For 9 crystals of space group C222 that contain silicon, the formation energy and lattice parameter b were calculated with r2SCAN in the unnamed plane-wave code and are given in the table.

| crystal | formation energy (eV/atom) | b (Å) |
|---|---|---|
| HfSi2O6 | −3.15 | 9.83 |
| ZrSi2O6 | −3.13 | 9.91 |
| TiSi2O6 | −3.06 | 9.41 |
| Ti3TaSi8 | −0.52 | 8.54 |
| TiTa3Si8 | −0.46 | 8.63 |
| ZrTaMo2Si8 | −0.39 | 8.60 |
| WMo2Si6 | −0.38 | 7.94 |
| W2MoSi6 | −0.31 | 7.94 |
| ZrTaW2Si8 | −0.31 | 8.58 |

The series TiSi2O6 9.41 Å, ZrSi2O6 9.91 Å, HfSi2O6 9.83 Å follows one element down its group, yet the lattice parameter b does not move in one direction. A tendency is seen for the formation energy to be lower in crystals whose lattice parameter b is larger. An exception is ZrTaMo2Si8: its lattice parameter b is larger than that of Ti3TaSi8 (8.60 Å against 8.54 Å), yet its formation energy is higher (−0.39 eV/atom against −0.52 eV/atom). Averaged over the 3 crystals that contain oxygen, the lattice parameter b is 9.72 Å. Over the other crystals it is 8.37 Å.